Band gap, volume per atom, formation energy and density of crystals of space group R-3

This table holds calculated band gap, volume per atom, formation energy and density for 12 crystals of space group R-3. The method was PBEsol, and the program was the unnamed code.

| crystal | band gap (eV) | volume per atom (Å³) | formation energy (eV/atom) | density (g/cm³) |
|---|---|---|---|---|
| SrHfO3 | 4.55 | 14.56 | −3.3512 | 7.2 |
| GePbB2O6 | 3.70 | 11.03 | −2.0061 | 6.0 |
| MgTiO3 | 3.63 | 10.20 | −3.0388 | 3.9 |
| La2MgMnO6 | 1.69 | 11.45 | −2.9504 | 6.6 |
| NbGaCl6 | 0.87 | 26.16 | −1.1713 | 3.0 |
| La2MnNiO6 | 0.47 | 11.26 | −2.5365 | 7.2 |
| Sr2LaRuO6 | 0.24 | 14.51 | −2.4293 | 5.9 |
| MgTiSe3 | 0.24 | 21.65 | −1.0928 | 4.7 |
| Th3Au4 | 0.00 | 23.82 | −0.6629 | 14.8 |
| TaW6N7 | 0.00 | 10.13 | −0.1915 | 16.2 |
| La2MnGaO6 | 0.00 | 11.72 | −2.6978 | 7.1 |
| NiAu5Sn6 | 0.00 | 21.50 | −0.2146 | 11.3 |

For the 7 crystals that contain oxygen, the band gap averages 2.04 eV. The remaining crystals average 0.22 eV. Formation energy and band gap tend to move in opposite directions in this table. The tendency fails for NbGaCl6 and La2MnGaO6: formation energy −1.1713 eV/atom against −2.6978 eV/atom, band gap 0.87 eV against 0.00 eV. The crystal with the higher formation energy, NbGaCl6, has the larger band gap.